**Band gaps for a set of crystals of space group P-3m1 that contain yttrium**

This section reports the band gaps of 11 crystals of space group P-3m1 that contain yttrium. The values were computed at the PBEsol level using FLEUR. The geometries used here come from an earlier relaxation with r2SCAN. Unlike the other columns, the mean atomic mass comes from the formula alone.

| crystal | band gap (eV) | mean atomic mass (u) |
|---|---|---|
| LuY | 0.00 | 131.9 |
| LuYN2 | 0.00 | 73.0 |
| La2YCd3 | 0.00 | 117.3 |
| LaY2Cd3 | 0.00 | 109.0 |
| Y3Sb2S | 0.00 | 90.4 |
| YAl5N6 | 0.17 | 25.7 |
| YIn5N6 | 0.35 | 62.3 |
| Y3Sc2InN6 | 0.44 | 46.3 |
| YGa5N6 | 0.48 | 43.5 |
| LaYAl2O6 | 3.43 | 37.8 |
| LuYAl2O6 | 3.48 | 41.4 |

In general, the mean atomic mass falls as the band gap rises, though not in every case. YGa5N6 and YAl5N6 run against this tendency. YGa5N6 has the larger band gap (0.48 eV against 0.17 eV), yet its mean atomic mass is higher (43.5 u against 25.7 u). The 3 crystals that contain aluminium have a mean band gap of 2.36 eV. For the others, the mean is 0.16 eV. The series YAl5N6 0.17 eV, YGa5N6 0.48 eV, YIn5N6 0.35 eV shows no steady trend in the band gap as one element moves down its group.

The calculations leave open whether all of these crystals can be made. Some exist only on paper.